# Calculated maximum zone-centre phonon frequency without LO shift and bulk modulus of crystals of space group Pnnm

This table holds calculated values of the maximum zone-centre phonon frequency without LO shift and bulk modulus for 10 crystals of space group Pnnm. All calculations used PBE and were run in VASP 6.6.1.

| crystal | max. phonon at Γ, no LO shift (cm⁻¹) | bulk modulus (GPa) |
|---|---|---|
| OsP2 | 524 | 212.1 |
| RuAs2 | 293 | 151.1 |
| CaCl2 | 240 | 22.4 |
| RuSb2 | 234 | 116.8 |
| OsAs2 | 312 | 167.2 |
| InS | 319 | 17.6 |
| NiPb2 | 187 | 47.4 |
| RuP2 | 493 | 189.3 |
| WMoN2 | 599 | 367.0 |
| CuAuSn2 | 196 | 75.2 |

As a rule, the maximum zone-centre phonon frequency without LO shift tends to be higher where the bulk modulus is higher. An example that does not fit is RuSb2, whose bulk modulus (116.8 GPa) is higher than that of InS (17.6 GPa), although its maximum zone-centre phonon frequency without LO shift (234 cm⁻¹) is lower than that of InS (319 cm⁻¹). The series RuP2 189.3 GPa, RuAs2 151.1 GPa, RuSb2 116.8 GPa replaces one element by the next heavier member of its group, and the bulk modulus drops each time.